Using the unnamed code at the r2SCAN+SOC level, we calculated the density of states near the Fermi level, Fermi velocity and mean nearest-neighbour distance of 11 crystals of space group P4/mmm. The results are tabulated below.

```
crystal  DOS within 0.2 eV of the Fermi level (states/eV per atom)  mean Fermi velocity (×10⁵ m/s)  mean nearest-neighbour distance (Å)
Ti3In                                                        1.294                           2.446                                2.834
Ti2CuMo                                                      0.937                           3.343                                2.688
La2CdCu                                                      0.919                           3.596                                3.218
La2CuAg                                                      0.889                           4.224                                3.191
La2CuAu                                                      0.808                           4.566                                3.196
Ti2GaMo                                                      0.614                           3.824                                2.723
In2CuIr                                                      0.507                           4.347                                2.799
TaVC2                                                        0.484                           5.368                                2.161
TaAlCu2                                                      0.441                           6.372                                2.575
PdRuSi2                                                      0.391                           5.522                                2.556
Al2CuIr                                                      0.252                           6.969                                2.568
```

- There is a broad tendency for a larger mean nearest-neighbour distance to go with a higher density of states near the Fermi level.
- The tendency does not hold for La2CuAu and Ti2CuMo. The mean nearest-neighbour distance is 3.196 Å for La2CuAu and 2.688 Å for Ti2CuMo, while the density of states near the Fermi level is 0.808 states/eV per atom and 0.937 states/eV per atom respectively, so the density of states near the Fermi level of La2CuAu is lower.
- Another such case is La2CdCu. Its mean nearest-neighbour distance is larger than that of Ti3In (3.218 Å and 2.834 Å respectively), yet its density of states near the Fermi level is lower (0.919 states/eV per atom as opposed to 1.294 states/eV per atom).
- Of the crystals listed, La2CdCu has the largest mean nearest-neighbour distance (3.218 Å) and TaVC2 the smallest (2.161 Å).